**Electron affinity, ionisation energy, band gap and surface energy of films with (110) faces from calculation**

Calculated electron affinity, ionisation energy, band gap and surface energy of 11 films with (110) faces are collected in the table. All values were obtained with LDA in VASP.

```
crystal      crystal structure    film  electron affinity (eV)  ionisation energy (eV)  band gap (eV)  surface energy (J/m²)
KNaH2(110)              P4/mmm  15.4 Å                    1.46                    3.82          2.358                   0.16
CdTe(110)          zinc blende   6.8 Å                    3.94                    5.39          1.456                   0.37
AgGaS2(110)              I-42d   4.0 Å                    4.03                    6.49          2.454                   0.48
BaS(110)             rock salt   4.4 Å                    1.76                    4.21          2.443                   0.65
InP(110)           zinc blende  12.4 Å                    4.28                    5.34          1.060                   0.79
GaAs(110)                 Pa-3   9.7 Å                    4.55                    4.88          0.333                   0.84
CdO(110)           zinc blende   7.1 Å                    5.50                    6.07          0.566                   0.97
MgZnO2(110)             P4/mmm   8.4 Å                    3.39                    4.75          1.359                   1.01
AlP(110)           zinc blende   9.7 Å                    4.94                    5.86          0.920                   1.09
MgO(110)           zinc blende   8.0 Å                    2.91                    5.75          2.835                   1.60
ZrO2(110)             I4_1/amd   5.6 Å                    2.97                    6.93          3.959                   1.70
```

The largest band gap in the set belongs to ZrO2(110), at 3.959 eV, while GaAs(110) has the smallest band gap, at 0.333 eV. Where the band gap is larger, the electron affinity is usually smaller. The trend does not hold for ZrO2(110) and KNaH2(110). Although the band gap of ZrO2(110) is larger (3.959 eV compared with 2.358 eV), its electron affinity is larger, at 2.97 eV against 1.46 eV. The comparison of AgGaS2(110) with MgZnO2(110) gives another counterexample. Of the two, AgGaS2(110) has the larger band gap, 2.454 eV against 1.359 eV. Its electron affinity, however, is larger than that of MgZnO2(110), 4.03 eV against 3.39 eV. The band gap of AgGaS2(110) (2.454 eV) is close to that of BaS(110) (2.443 eV), whereas their electron affinity differs clearly, 4.03 eV compared with 1.76 eV.